The table below lists the formation energy and band gap of 7 crystals of space group C2/m, calculated with r2SCAN+D3(BJ) in GPAW. The mean atomic mass column was taken from the formula, not from the calculations.

| crystal | formation energy (eV/atom) | mean atomic mass (u) | band gap (eV) |
|---|---|---|---|
| BiSbTe3 | -0.194 | 142.7 | 0.426 |
| InSbTe3 | -0.255 | 123.9 | 0.000 |
| Sb2AsTe2 | -0.049 | 114.7 | 0.000 |
| InCuI4 | -0.663 | 114.3 | 0.263 |
| WMoTeSe3 | -0.567 | 107.4 | 0.820 |
| Ga2In4Se9 | -0.625 | 87.3 | 0.878 |
| ZrTiS4 | -1.721 | 44.6 | 0.560 |

The upper end of the formation energy range was -0.049 eV/atom, for Sb2AsTe2. The lower end was -1.721 eV/atom, for ZrTiS4. A higher formation energy mostly went together with a higher mean atomic mass. Sb2AsTe2 and BiSbTe3 went against this trend. Sb2AsTe2 had the higher formation energy of the two (-0.049 eV/atom against -0.194 eV/atom), yet its mean atomic mass was lower: 114.7 u against 142.7 u. The mean formation energy was -0.266 eV/atom among the 4 crystals that contain tellurium and -1.003 eV/atom among the rest.